Each row is one of 13 point defects in crystals that contain germanium. The columns hold change in volume per atom and distance to the site's neighbours. The values come from PET-OMat-S calculations run in UPET 0.3.1.

| crystal | crystal structure | defect | change in volume (%) | mean distance to neighbours (Å) |
|---|---|---|---|---|
| SiGe4Sn3 | P-43m | B-doped, cell of 32 atoms | -4.914 | 2.17 |
| CaGe2O5 | Pbam | Si-doped, cell of 32 atoms | -1.595 | 1.77 |
| NiGe | Pnma | 12.5% Fe | -0.403 | 2.57 |
| Ge5Sn | P3m1 | In-doped, cell of 24 atoms | -0.257 | 2.62 |
| Ge | diamond | P-doped, cell of 54 atoms | -0.212 | 2.47 |
| Ge7C | Cm | 3.57% Al | 0.080 | 2.51 |
| GeN2 | Pa-3 | As-doped, cell of 24 atoms | 0.904 | 2.05 |
| Si5Ge | Imm2 | 10% As | 1.203 | 2.45 |
| CoGe | P2_13 | Ru-doped, cell of 32 atoms | 1.244 | 2.70 |
| Si2GeN4 | Pm | 8.33% Sb | 2.534 | 1.99 |
| Ti4Si3Ge | Fmmm | 16.7% As | 2.635 | 2.87 |
| Si5GeN8 | Pm | 20% Al | 3.588 | 1.83 |
| NaGe2N3 | Cmc2_1 | Si-doped, cell of 36 atoms | 4.096 | 2.29 |

The distance to the site's neighbours ranges from 1.77 Å for Si-doped CaGe2O5 to 2.87 Å for Ti4Si3Ge with 16.7% As. No clear trend links change in volume per atom and distance to the site's neighbours in these data. The mean distance to the site's neighbours is 2.04 Å for the 4 crystals that contain nitrogen. For the remaining crystals it is 2.46 Å.